# Maximum atomic spin moment and density of states near the Fermi level across crystals that contain germanium, computed values

The table below lists the maximum atomic spin moment and density of states near the Fermi level of 15 crystals that contain germanium, all calculated with r2SCAN in VASP. The crystal structures were relaxed beforehand with PBEsol, a different method from the one used for these values.

\begin{tabular}{lrrr}
\hline
crystal & structure & max. spin moment of an atom (μB) & DOS within 0.2 eV of the Fermi level (states/eV per atom) \\
\hline
GdTiGe & I4/mmm & 7.04 & 0.36 \\
GdCr2Ge2 & I4/mmm & 6.77 & 0.48 \\
ThCr2Ge2 & I4/mmm & 3.30 & 0.38 \\
MnFeGe & P6\_3/mmc & 2.92 & 1.15 \\
Mn3MoGe4 & R3 & 2.90 & 0.52 \\
CaMn2Ge2 & I4/mmm & 2.69 & 0.49 \\
Mn3GeC & Pm-3m & 2.69 & 0.94 \\
MnGe & P2\_13 & 2.52 & 0.41 \\
MnCrGeP & P3m1 & 2.27 & 0.54 \\
Mn3Ge & P6\_3/mmc & 1.91 & 0.79 \\
CoIr5Si2Ge & Pm & 1.44 & 0.53 \\
CoPt5Si2Ge & Pm & 1.22 & 0.31 \\
CoPdGe & P4/nmm & 0.99 & 0.60 \\
Nb3Co3Si2Ge & P-6 & 0.65 & 0.60 \\
Hf3Co3Si2Ge & P-6 & 0.44 & 0.49 \\
\hline
\end{tabular}

In the maximum atomic spin moment column the two ends are GdTiGe and Hf3Co3Si2Ge: GdTiGe has the largest maximum atomic spin moment with 7.04 μB, and Hf3Co3Si2Ge the smallest maximum atomic spin moment with 0.44 μB. In this table the maximum atomic spin moment and the density of states near the Fermi level show no clear relation to each other. For the 5 crystals that contain cobalt, the maximum atomic spin moment averages 0.95 μB, compared with 3.50 μB for all the others.